### Table of maximum atomic spin moment, density of states near the Fermi level and mean nearest-neighbour distance for films that contain chromium

Below are 14 films that contain chromium with their maximum atomic spin moment, density of states near the Fermi level and mean nearest-neighbour distance. The values come from PBE calculations run in VASP 6.6.1.

| crystal | crystal structure | film | max. spin moment of an atom (μB) | DOS within 0.2 eV of the Fermi level (states/eV per atom) | mean nearest-neighbour distance (Å) |
|---|---|---|---|---|---|
| CrGeTe2(10-10) | – | 11 Å, Te at the surface | 3.65 | 0.349 | 2.825 |
| CrTe(10-10) | NiAs type | 3.6 Å | 3.74 | 0.356 | 2.810 |
| MnCrTe2(11-20) | P-3m1 | 8.4 Å | 3.87 | 0.579 | 2.740 |
| CrSb2(010) | Pnnm | 13.8 Å | 3.37 | 0.592 | 2.731 |
| VCr2Te4(001) | C2/m | 18.4 Å | 3.49 | 0.529 | 2.696 |
| Cr3Sb2As(10-10) | – | 10 Å, As at the surface | 3.13 | 0.544 | 2.656 |
| Cr3Ge3Te4S2(10-10) | – | 11 Å, S at the surface | 3.69 | 0.353 | 2.609 |
| Cr2SbAs(11-20) | P-6m2 | 3.8 Å | 3.12 | 0.466 | 2.533 |
| VCrNi4(010) | – | 7 Å, Cr at the surface | 2.70 | 1.291 | 2.464 |
| NbCrP(001) | Pnma | 3.7 Å | 0.42 | 0.968 | 2.404 |
| CrNi2S2(10-11) | – | 8 Å, Cr at the surface | 3.17 | 0.588 | 2.253 |
| Sr2CrO4(001) | I4/mmm | 12.7 Å | 1.84 | 0.428 | 2.119 |
| CrMoO4(100) | Cmmm | 9.7 Å | 2.74 | 0.476 | 1.892 |
| NbCr3C4(100) | C2/m | 4.8 Å | 1.34 | 0.615 | 1.891 |

There is a broad trend in the table. A larger mean nearest-neighbour distance tends to go with a larger maximum atomic spin moment, though not in every case. CrSb2(010) and Cr3Ge3Te4S2(10-10) go against this. Although CrSb2(010) has the larger mean nearest-neighbour distance of the two (2.731 Å and 2.609 Å), its maximum atomic spin moment of 3.37 μB is smaller than the 3.69 μB of Cr3Ge3Te4S2(10-10).